# Mean nearest-neighbour distance, shear modulus and elastic constant C12 of crystals that contain oxygen

For 9 crystals that contain oxygen, we calculated the mean nearest-neighbour distance, shear modulus and elastic constant C12 with MACE-MPA-0, running MACE 0.3.16. Here is what came out.

```
crystal     structure  mean nearest-neighbour distance (Å)  shear modulus (GPa)  C12 (GPa)
MgZnCuO3         P3m1                                1.984                 31.3        100
NaBiO3            R3c                                2.162                 43.5         63
Ba2RuBiO6       Fm-3m                                2.233                 47.7         75
Lu2SeO2         P-3m1                                2.357                 67.0         81
ScInO3            R32                                2.120                 69.8        134
Sr3TiNb2O9      P-3m1                                2.172                 84.1        110
Ca2ZrTiO6      P4/mmm                                2.144                 85.8        140
La2MnAlO6      P4/mmm                                2.075                 89.3        122
VAl3O6             R3                                1.890                110.5        168
```

Of the crystals in the table, VAl3O6 has the highest shear modulus, at 110.5 GPa, and MgZnCuO3 the lowest, at 31.3 GPa. On the whole, the shear modulus follows the elastic constant C12 upward, although some crystals may not fit the trend. MgZnCuO3 and Ba2RuBiO6 go against this. The elastic constant C12 of MgZnCuO3 is higher (100 GPa versus 75 GPa), but its shear modulus, 31.3 GPa, is lower than the 47.7 GPa of Ba2RuBiO6.